Calculations with PET-OMat-S in UPET give the maximum zone-centre phonon frequency without LO shift and longitudinal speed of sound of the 16 crystals that contain manganese listed in the table below. The mean atomic mass needs no calculation of this kind, since the formula determines it.

| crystal | structure | max. phonon at Γ, no LO shift (cm⁻¹) | mean atomic mass (u) | longitudinal speed of sound (km/s) |
|---|---|---|---|---|
| VMn4Cr2W | R-3m | 261 | 69.8 | 6.04 |
| MnPtSiGe | P2_1 | 395 | 87.7 | 4.37 |
| Mn2AlSb | P2_1 | 335 | 64.7 | 4.90 |
| YTa3Mn3Ge6 | P6mm | 288 | 94.8 | 4.97 |
| Hf2MnZnO6 | R3 | 642 | 57.3 | 5.11 |
| MnZnAlCu | P4mm | 319 | 52.7 | 5.38 |
| Mn3Pd | P-6m2 | 258 | 67.8 | 3.89 |
| MnCo2Ni4Pt | Pmm2 | 267 | 75.3 | 5.15 |
| MnFe2CoPt2 | P4/mmm | 245 | 102.6 | 4.64 |
| Ti2MnPbO6 | R3 | 760 | 45.4 | 5.26 |
| Mn2Fe3Pd7 | Fmmm | 226 | 85.2 | 4.59 |
| MnSnO4 | Cmmm | 711 | 39.6 | 6.84 |
| TiMn6Al3As3 | P-6m2 | 430 | 52.6 | 6.35 |
| MnIrB4 | Pmm2 | 910 | 48.4 | 7.12 |
| MnCoB | Pnma | 588 | 41.6 | 7.39 |
| Mn2Co3Pt3 | Pmm2 | 248 | 109.0 | 3.76 |

The highest longitudinal speed of sound in the table belongs to MnCoB (7.39 km/s), the lowest to Mn2Co3Pt3 (3.76 km/s). On the whole, the longitudinal speed of sound is lower where the mean atomic mass is higher. This is a tendency, not a strict law. The tendency does not hold for YTa3Mn3Ge6 and Mn3Pd. Here the crystal with the higher mean atomic mass, YTa3Mn3Ge6 (94.8 u against 67.8 u), has the higher longitudinal speed of sound: 4.97 km/s against 3.89 km/s. If we separate the 4 crystals that contain platinum from the rest, the mean longitudinal speed of sound is 4.48 km/s in the first group and 5.65 km/s in the second.

A word of caution is in order: the calculations do not establish that each of these crystals can be made, and some of them exist only on paper.